Table of density of states near the Fermi level, maximum shift of a host atom and defect formation energy for point defects in crystals that contain molybdenum

Listed here are 13 point defects in crystals that contain molybdenum with their density of states near the Fermi level, maximum shift of a host atom and defect formation energy. I obtained every value from PBEsol calculations run in VASP 6.6.1.

```
crystal,crystal structure,defect,DOS within 0.4 eV of the Fermi level (states/eV per atom),max. shift of a host atom (Å),defect formation energy (eV)
WMo3,P4/mmm,"W-on-Mo antisite (next to 4 Mo and 4 W), cell of 32 atoms",0.626,0.00,0.04
WMoSi4,Cmmm,"Mo-on-W antisite, cell of 36 atoms",0.123,0.00,-0.46
W3Mo5,C2/m,"Mo-on-W antisite (next to 4 Mo and 4 W), cell of 32 atoms",0.588,0.00,-0.03
CrMoC2,P-3m1,"Mo-on-Cr antisite, cell of 36 atoms",0.443,0.06,0.22
Nb7MoN8,Pmm2,"Nb vacancy (site 2 of 5), cell of 31 atoms",0.291,0.07,2.43
MoB,Cmcm,"Mo vacancy, cell of 27 atoms",0.409,0.08,2.53
Ta2W2MoN5,P3m1,"Ta vacancy (site 1 of 2), cell of 39 atoms",0.409,0.10,0.85
WMoN2,P-6m2,"N vacancy (next to 6 Mo), cell of 31 atoms",0.469,0.11,0.57
TaMoCN,P-6m2,"C vacancy, cell of 31 atoms",0.419,0.12,1.49
Ba2TiMoO6,P4/mmm,"O vacancy (next to 1 Mo and 1 Ti), cell of 29 atoms",0.288,0.13,5.49
Al10WMo,P312,"Al vacancy (site 4 of 5), cell of 35 atoms",0.280,0.14,2.05
NbWMo,P3m1,"W vacancy, cell of 26 atoms",0.669,0.15,4.18
MoP,WC type,"Mo interstitial, cell of 37 atoms",0.424,2.00,9.12
```

For these crystals, density of states near the Fermi level and defect formation energy appear unrelated. The C vacancy in TaMoCN and the Mo interstitial in MoP have nearly the same density of states near the Fermi level (0.419 states/eV per atom and 0.424 states/eV per atom) but clearly different defect formation energy (1.49 eV and 9.12 eV).

The defects are neutral, and their energies are for atoms exchanged with the pure elements.